The following table contains calculated values of the ionisation energy and band gap for 9 films with (11-20) faces. The calculations were carried out in VASP with r2SCAN+D3(BJ). The geometries were taken from an earlier relaxation with PBEsol.

```
crystal          crystal structure    film  ionisation energy (eV)  band gap (eV)
NaSnN(11-20)                P6_3mc   6.6 Å                    3.51          0.914
Al4C3(11-20)                  R-3m   8.3 Å                    4.90          1.215
In3As2N(11-20)                P3m1   6.0 Å                    5.08          0.593
Al2SbP(11-20)                 P3m1   8.2 Å                    5.33          1.490
ZnHg4Se5(11-20)                R3m   6.4 Å                    5.56          1.145
ZnTe(11-20)               wurtzite   8.5 Å                    5.59          2.618
Al3As2P(11-20)                P3m1   5.9 Å                    5.64          0.539
AlAs(11-20)               wurtzite  10.0 Å                    5.74          1.905
CdO(11-20)                wurtzite   7.3 Å                    6.11          1.012
```

Of the crystals listed, ZnTe(11-20) has the largest band gap, at 2.618 eV, and Al3As2P(11-20) the smallest, at 0.539 eV. The band gap and the ionisation energy do not appear to be related in any clear way here.